## Sheets that contain manganese: maximum atomic spin moment and mean nearest-neighbour distance

I calculated the maximum atomic spin moment and mean nearest-neighbour distance of 14 sheets that contain manganese with rev-vdW-DF2 in VASP, and the table below lists the results.

```
crystal,form,max. spin moment of an atom (μB),mean nearest-neighbour distance (Å)
MnNi2Cl6,2 layers,4.41,2.404
MnSnCl6,2 layers,4.40,2.480
MnZnBr4,2 layers,4.39,2.648
MnI2,3 layers,4.34,2.891
MnPS3,2 layers,4.27,2.155
MnBi2Te2S2,single layer,4.20,2.816
MnBi2Te2Se2,single layer,4.20,2.881
MnBi2P2I2,2 layers,4.07,2.887
MnFeP2S6,2 layers,3.91,2.141
TiMnS2Br2,single layer,3.86,2.476
MnNiTe2,2 layers,3.29,2.561
MnFeTe2,single layer,2.09,2.567
Mn2AsPS6,single layer,1.98,2.200
Mn2TeSe,2 layers,1.57,2.422
```

There is no clear tendency linking the maximum atomic spin moment to the mean nearest-neighbour distance among these crystals. Of all entries, MnNi2Cl6 comes out with the largest maximum atomic spin moment (4.41 μB), while Mn2TeSe has the smallest (1.57 μB). Mean maximum atomic spin moment: 3.07 μB over the 5 crystals that contain tellurium, 3.96 μB over the rest.